**A table of mean nearest-neighbour distance and band gap for crystals that contain scandium**

The table lists the mean nearest-neighbour distance and band gap of 10 crystals that contain scandium. All values were calculated with PBE in VASP 6.6.1.

```
crystal              structure  mean nearest-neighbour distance (Å)  band gap (eV)
ScGa5N6                     Cm                               1.9753          1.934
LaScAl2O6                  R32                               1.9773          3.721
LuScAl2O6               P4/mmm                               1.9819          1.806
ScAlN2                  P4/mmm                               2.1656          0.726
LuScO3                   P-3m1                               2.1709          3.620
Sc3BePS4                 P-43m                               2.3019          1.315
Sc2TiS4Cl2              I4/mmm                               2.4282          1.116
ScGaSb2Te5Se                Pm                               2.7406          0.462
ScFeTe3       cubic perovskite                               2.7716          0.000
ScAuGe                  P4_222                               2.7752          0.000
```

The band gap largely runs against the mean nearest-neighbour distance. Crystals with a larger mean nearest-neighbour distance mostly show a smaller band gap. An exception is LuScO3. Its mean nearest-neighbour distance of 2.1709 Å is larger than the 1.9819 Å of LuScAl2O6. Its band gap of 3.620 eV is larger than the 1.806 eV of LuScAl2O6. The mean nearest-neighbour distance ranges from 1.9753 Å for ScGa5N6 to 2.7752 Å for ScAuGe. With similar mean nearest-neighbour distances of 1.9773 Å and 1.9819 Å, LaScAl2O6 and LuScAl2O6 still differ in band gap, at 3.721 eV and 1.806 eV. PBE usually underestimates band gaps compared with measurement.